## Crystals of space group I-4m2 and their calculated effective electron mass, minimum direct gap and effective hole mass

This table gives the effective electron mass, minimum direct gap and effective hole mass of 13 crystals of space group I-4m2, as obtained from r2SCAN calculations carried out in VASP. The crystal structures used here had been relaxed beforehand with PBEsol. The mean atomic mass is given for reference. It depends only on the formula and was not computed.

```
crystal     electron mass (mₑ)  mean atomic mass (u)  minimum direct gap (eV)  hole mass (mₑ)
Al2InB5N8                0.474                  20.9                      3.6           0.870
Al2BP3                   0.340                  26.3                      1.3           0.344
SnSiO4                   0.322                  35.1                      3.4           2.748
ZrHfSi2O8                2.071                  37.8                      5.7           2.362
Al2Ga5InN8               0.201                  39.3                      2.2           0.492
YSc2InN4                 0.332                  43.7                      1.2           0.426
ZrHfSi2S8                0.371                  48.5                      2.2           0.983
MgZn2Se3                 0.155                  65.3                      2.3           0.371
Mg2HgSe2S                0.169                  73.2                      1.6           0.439
Ga5SbAs4                 0.041                  77.0                      0.6           0.095
ZrHfSi2Se8               0.232                  79.8                      1.3           0.867
MgHg2S3                  0.123                  86.9                      0.9           0.295
AlIn2Sb2P                0.066                  88.5                      0.7           0.129
```

In most cases, a larger effective hole mass goes together with a larger minimum direct gap. The trend does not hold for ZrHfSi2Se8 and MgZn2Se3. Although ZrHfSi2Se8 has the larger effective hole mass of the two (0.867 mₑ against 0.371 mₑ), its minimum direct gap is smaller than that of MgZn2Se3 (1.3 eV against 2.3 eV). The effective hole mass hardly distinguishes Al2InB5N8 (0.870 mₑ) from ZrHfSi2Se8 (0.867 mₑ), but the minimum direct gap does: 3.6 eV against 1.3 eV.